Crystals of space group P6_3mc that contain carbon: maximum zone-centre phonon frequency without LO shift and formation energy

This table collects 10 crystals of space group P6_3mc that contain carbon together with their maximum zone-centre phonon frequency without LO shift and formation energy. The values come from calculations with PET-OMat-S, run in UPET. The mean atomic mass is worked out from the formula, not from the calculations.

<table>
<tr><th>crystal</th><th>max. phonon at Γ, no LO shift (cm⁻¹)</th><th>formation energy (eV/atom)</th><th>mean atomic mass (u)</th></tr>
<tr><td>Ga5C3N</td><td>662.15</td><td>0.32</td><td>44.30</td></tr>
<tr><td>ZrC</td><td>541.10</td><td>−0.40</td><td>51.62</td></tr>
<tr><td>WC</td><td>685.09</td><td>0.35</td><td>97.93</td></tr>
<tr><td>TaNbCN</td><td>710.83</td><td>−0.82</td><td>74.97</td></tr>
<tr><td>ReBC</td><td>702.73</td><td>0.21</td><td>69.68</td></tr>
<tr><td>VSiC2</td><td>753.23</td><td>0.08</td><td>25.76</td></tr>
<tr><td>VBC2</td><td>746.41</td><td>0.44</td><td>21.44</td></tr>
<tr><td>NbBC2</td><td>807.97</td><td>0.61</td><td>31.93</td></tr>
<tr><td>TaBC2</td><td>837.10</td><td>0.54</td><td>53.95</td></tr>
<tr><td>GePb2C</td><td>403.94</td><td>0.98</td><td>124.76</td></tr>
</table>

For this set of crystals, there is no clear link between the maximum zone-centre phonon frequency without LO shift and the formation energy. The highest formation energy belongs to GePb2C (0.98 eV/atom), and the lowest to TaNbCN (−0.82 eV/atom). For TaNbCN, the maximum zone-centre phonon frequency without LO shift is 710.83 cm⁻¹ and the formation energy is −0.82 eV/atom. For ReBC, the maximum zone-centre phonon frequency without LO shift is close at 702.73 cm⁻¹, but the formation energy is clearly different at 0.21 eV/atom.